The data cover 7 crystals of space group Pmm2 that contain silicon. Their maximum instantaneous d-shell moment and Sommerfeld coefficient were computed in w2dynamics 1.1.5 on the bands of Quantum ESPRESSO 7.5 at the PBEsol+DMFT level. The structures used here come from an earlier relaxation with r2SCAN. The DMFT results are for the paramagnetic state at 600 K.

```
crystal    max. instantaneous moment of a d shell (μB)  Sommerfeld coefficient γ (mJ/(K²·mol of atoms))
NbV2WSi4                                          1.91                                              1.7
Ti2VWSi4                                          1.89                                              1.6
Ti2NbWSi4                                         1.72                                              1.5
VWSiC                                             1.82                                              1.4
Ti2WMoSi4                                         1.73                                              1.2
Ti2TaWSi4                                         1.65                                              1.2
NbWSiC                                            1.68                                              1.1
```

- NbV2WSi4 has the largest maximum instantaneous d-shell moment, with 1.91 μB. Ti2TaWSi4 has the smallest, with 1.65 μB.
- Crystals with a larger maximum instantaneous d-shell moment mostly have a larger Sommerfeld coefficient as well. This is a tendency, and exceptions occur.
- VWSiC and Ti2NbWSi4 go against this tendency. VWSiC has the larger maximum instantaneous d-shell moment of the two (1.82 μB against 1.72 μB). Yet its Sommerfeld coefficient is smaller (1.4 mJ/(K²·mol of atoms) against 1.5 mJ/(K²·mol of atoms)).
- Consider the series Ti2VWSi4 1.89 μB, Ti2NbWSi4 1.72 μB, Ti2TaWSi4 1.65 μB. One element moves down its group, and the maximum instantaneous d-shell moment falls at every step.